The electron affinity, ionisation energy and band gap of 8 single layers are given in the table. All of them were obtained from calculations with AM05 in Quantum ESPRESSO. The structures were not relaxed with the same method. That step had been done with PBEsol beforehand.

| crystal | electron affinity (eV) | ionisation energy (eV) | band gap (eV) |
|---|---|---|---|
| Zr3Cl4F2 | 2.863 | 3.980 | 1.116 |
| BiSb3Te6 | 4.188 | 4.953 | 0.765 |
| Sc2Sb2Te3S3 | 4.166 | 5.008 | 0.842 |
| BiSb3Se6 | 4.843 | 5.409 | 0.566 |
| ZrSe2 | 5.144 | 5.504 | 0.360 |
| BiSb3S6 | 5.053 | 5.752 | 0.699 |
| SnSe2 | 5.172 | 5.947 | 0.775 |
| HfS2 | 5.080 | 6.270 | 1.190 |

The electron affinity and the ionisation energy mostly move together in this table, with a larger electron affinity usually meaning a higher ionisation energy. Compare BiSb3Te6 with Sc2Sb2Te3S3: the electron affinity is 4.188 eV for BiSb3Te6 and 4.166 eV for Sc2Sb2Te3S3, so BiSb3Te6 has the larger electron affinity. Even so, its ionisation energy of 4.953 eV is lower than the 5.008 eV of Sc2Sb2Te3S3. HfS2 has the highest ionisation energy in the table, at 6.270 eV. The lowest ionisation energy belongs to Zr3Cl4F2, at 3.980 eV.